## Band gaps for a set of crystals of space group R32

Using VASP at the r2SCAN+rVV10 level, we obtained the band gaps of 16 crystals of space group R32, as listed below. For the geometries, we relied on an earlier relaxation with PBEsol. From the formula alone, the mean atomic mass is fixed, so it is not a computed result.

```
crystal     mean atomic mass (u)  band gap (eV)
ScAlO3                      24.0           5.01
LaSc3B4O12                  25.5           5.03
SrTi2B2O7                   26.4           0.39
YScO3                       36.4           4.98
BaAl2SnO6                   40.6           0.71
Ni3S2                       48.0           0.00
BaGa2SnO6                   49.1           0.41
BaSc2HfO6                   50.2           3.42
YInO3                       50.3           3.22
LuYO3                       62.4           4.79
Y2Mg                        67.4           0.00
Cu2Pt                      107.4           0.00
Lu2Mg                      124.7           0.00
PtMo2                      129.0           0.00
PtRu2                      132.4           0.00
PtRh2                      133.6           0.00
```

For the 4 entries that contain scandium, the mean band gap is 4.61 eV, against 0.79 eV for the others. Across the table, band gap and mean atomic mass broadly move in opposite directions. One departure from this trend involves LuYO3 and SrTi2B2O7: although the band gap of LuYO3 is larger (4.79 eV versus 0.39 eV), its mean atomic mass, 62.4 u, is higher than that of SrTi2B2O7, 26.4 u.